For 8 crystals of space group R32 that contain nitrogen, we calculated the formation energy and lattice parameter a with rev-vdW-DF2, using VASP 6.6.1. The results are collected in the table below. Keep in mind that the mean atomic mass comes from the formula alone, not from the calculations.

| crystal | formation energy (eV/atom) | mean atomic mass (u) | a (Å) |
|---|---|---|---|
| B6AsN5 | −0.7241 | 17.5 | 4.6233 |
| FeB2N3 | −0.5239 | 19.9 | 4.4800 |
| B3AsN2 | −0.5365 | 22.6 | 4.4238 |
| AlBN2 | −1.0162 | 16.5 | 4.8664 |
| Ta2VN3 | −1.3335 | 75.8 | 4.9993 |
| B3PN2 | −0.6685 | 15.2 | 4.4434 |
| ScBN2 | −1.1454 | 20.9 | 4.9906 |
| B6PN5 | −0.8881 | 13.8 | 4.5697 |

- At the top of the range in lattice parameter a sits Ta2VN3 with 4.9993 Å, and at the bottom B3AsN2 with 4.4238 Å.
- As a rule, the formation energy tends to be lower where the lattice parameter a is larger.
- An example that does not fit is B6AsN5, whose lattice parameter a (4.6233 Å) is larger than that of B6PN5 (4.5697 Å), although its formation energy (−0.7241 eV/atom) is higher than that of B6PN5 (−0.8881 eV/atom).